Crystals that contain aluminium: shear modulus, density and formation energy

This table holds calculated shear modulus, density and formation energy for 6 crystals that contain aluminium. The method was PET-MAD-S 1.6, and the program UPET 0.3.1. Unlike the other columns, the mean atomic mass was not calculated but derived from the formula.

```
crystal           shear modulus (GPa)  density (g/cm³)  formation energy (eV/atom)  mean atomic mass (u)
LaAlGaSb3 (P3m1)                   18            4.816                       -0.34                   100
GaAlAs2 (Pmn2_1)                   40            4.471                       -0.53                    62
ScAlGaInS6 (Cm)                    20            3.332                       -1.22                    45
GaAlP2 (Pmc2_1)                    49            3.222                       -0.62                    40
Al2AsP (P-4m2)                     44            3.058                       -0.67                    40
Al7InP8 (R3m)                      44            2.709                       -0.68                    34
```

The highest shear modulus in the table is that of GaAlP2, at 49 GPa, and the lowest is that of LaAlGaSb3, at 18 GPa. In general, the mean atomic mass is lower where the shear modulus is higher. Against the tendency, GaAlP2 shows a higher shear modulus than Al7InP8 (49 GPa against 44 GPa) together with a higher mean atomic mass (40 u against 34 u). The 3 crystals that contain phosphorus have a mean shear modulus of 46 GPa. The others have a mean of 26 GPa.